For 8 films that contain bromine, the ionisation energy and surface energy were calculated with LDA in VASP 6.6.1 and collected in the table below.

| crystal | crystal structure | film | ionisation energy (eV) | surface energy (J/m²) |
|---|---|---|---|---|
| Li5Br2Cl3(11-20) | R-3m | 5.4 Å | 6.253 | 0.5 |
| K2BrCl(10-10) | R-3m | 6.4 Å | 5.430 | 0.4 |
| TiBrCl(100) | P4/nmm | 11.0 Å | 4.122 | 0.3 |
| MgSn2Br6(10-10) | P-31m | 6.1 Å | 6.184 | 0.3 |
| RbBr(110) | CsCl type | 16.8 Å | 5.437 | 0.2 |
| Na4Br2O(001) | I4/mmm | 21.8 Å | 4.483 | 0.2 |
| CsPbBr3(100) | I4/mcm | 15.9 Å | 5.846 | 0.2 |
| Cs2TiIBrCl4(100) | I4mm | 14.8 Å | 6.254 | 0.2 |

Of the crystals listed, Cs2TiIBrCl4(100) had the highest ionisation energy, 6.254 eV, and TiBrCl(100) had the lowest ionisation energy, 4.122 eV. Sorting the crystals by ionisation energy left their values of surface energy without any clear pattern.